## Calculated elastic constant C11, formation energy, elastic constant C33 and mean nearest-neighbour distance of crystals of three elements

For each of 18 crystals of three elements, the table records the elastic constant C11, formation energy, elastic constant C33 and mean nearest-neighbour distance as calculated with r2SCAN in the unnamed code.

```
crystal,structure,C11 (GPa),formation energy (eV/atom),C33 (GPa),mean nearest-neighbour distance (Å)
YTiSn,P4/nmm,119.13,-0.619,153,2.973
ThLaAg4,P6/mmm,123.20,-0.208,69,2.969
NaLiTe,P4/nmm,54.10,-1.175,43,2.917
TiTaAl2,P4/mmm,297.70,-0.366,219,2.821
TiAlAg2,P4/mmm,166.89,-0.032,134,2.780
PdPtSn2,P-3m1,161.54,-0.561,227,2.741
TaWGe,P3m1,252.81,0.330,255,2.646
VSiGe,P4/nmm,239.03,-0.219,333,2.573
Ga5InAs6,P3m1,129.68,-0.418,158,2.471
Hf2PC,P-3m1,331.44,-1.039,343,2.411
Ga3As2P,P3m1,153.40,-0.472,164,2.405
Mg2Ni3B,R-3m,285.07,-0.189,285,2.315
InBP2,P-4m2,185.25,-0.023,211,2.182
ZnWN2,P6_3/mmc,582.17,-0.412,514,2.135
AlBP2,P-4m2,232.25,-0.339,248,2.122
TiNbB4,P6/mmm,657.79,-0.954,466,1.983
SiSnC2,P3m1,351.67,0.345,436,1.954
Ga2MoO6,P4_2/mnm,281.44,-2.011,452,1.922
```

At one end of the range stands ZnWN2, with an elastic constant C33 of 514 GPa. At the other stands NaLiTe, with 43 GPa. As a rule, though not without exceptions, the crystals whose elastic constant C11 is higher also have the higher elastic constant C33. Compared with VSiGe, TiTaAl2 has the higher elastic constant C11 (297.70 GPa against 239.03 GPa) and yet the lower elastic constant C33 (219 GPa against 333 GPa).